Calculated distance to the site's neighbours and substitution energy for sodium-doped crystals

For 10 sodium-doped crystals, the table gives the distance to the site's neighbours and substitution energy as calculated in VASP at the r2SCAN level.

```
crystal  crystal structure                      defect  mean distance to neighbours (Å)  substitution energy (eV)
CdAs2               I4_122  Na-doped, cell of 24 atoms                             2.85                       0.1
KMgF3     cubic perovskite  Na-doped, cell of 35 atoms                             2.77                       0.6
K2PdCl4             P4/mmm  Na-doped, cell of 28 atoms                             3.09                       0.6
SrZrPI                 R3m  Na-doped, cell of 28 atoms                             2.85                       0.8
HfTiN2              P4/mmm  Na-doped, cell of 32 atoms                             2.24                       2.4
InP            zinc blende  Na-doped, cell of 32 atoms                             2.70                       2.5
TiN              rock salt  Na-doped, cell of 54 atoms                             2.21                       2.8
CaRuO3              P6_322  Na-doped, cell of 30 atoms                             2.41                       3.5
ZrHfCN                P3m1  Na-doped, cell of 36 atoms                             2.43                       4.6
AlN               wurtzite  Na-doped, cell of 48 atoms                             2.19                       7.5
```

The distance to the site's neighbours is largest for Na-doped K2PdCl4, at 3.09 Å, and smallest for Na-doped AlN, at 2.19 Å. The substitution energy and the distance to the site's neighbours tend to move in opposite directions: a higher substitution energy usually comes with a smaller distance to the site's neighbours. The tendency does not hold for Na-doped ZrHfCN and Na-doped HfTiN2. Although Na-doped ZrHfCN has a higher substitution energy (4.6 eV against 2.4 eV), its distance to the site's neighbours of 2.43 Å is larger than the 2.24 Å of Na-doped HfTiN2. Averaged over the 4 crystals that contain nitrogen, the distance to the site's neighbours is 2.27 Å. For the rest it is 2.78 Å.

Only neutral defects are considered. Their energies assume that atoms are exchanged with the pure elements.